## Crystals that contain cadmium: volume per atom and formation energy

What follows is a table of volume per atom and formation energy for 8 crystals that contain cadmium, computed with SevenNet-l3i5 in SevenNet 0.13.0. Mean atomic mass in the table comes from the formula, not from the calculations.

```
crystal	volume per atom (Å³)	mean atomic mass (u)	formation energy (eV/atom)
NaEuCd2 (P4/mmm)	30.024	100	-0.185
Rb2Cd8As5P (Pm)	28.157	92	-0.246
HgCdSe2 (P4/mmm)	24.183	118	-0.263
CdHg4Se5 (Imm2)	30.723	131	-0.294
Zn2CdHgS4 (P3m1)	23.364	72	-0.565
Zn3CdO4 (Pm-3m)	11.227	47	-1.140
MgZn3Cd2O6 (Cm)	13.820	45	-1.456
ZrHfCd2O6 (Fm-3m)	14.094	59	-2.175
```

- For Zn3CdO4 the volume per atom is 11.227 Å³, the smallest in the set, whereas CdHg4Se5 reaches 30.723 Å³, the largest.
- Mostly, the crystals with a higher mean atomic mass also show a larger volume per atom.
- Not every crystal follows the trend. For HgCdSe2 the mean atomic mass is 118 u, higher than the 100 u of NaEuCd2, and still its volume per atom (24.183 Å³) is smaller than that of NaEuCd2 (30.024 Å³).
- Mean volume per atom: 13.047 Å³ for the 3 crystals that contain oxygen, 27.290 Å³ for all the others.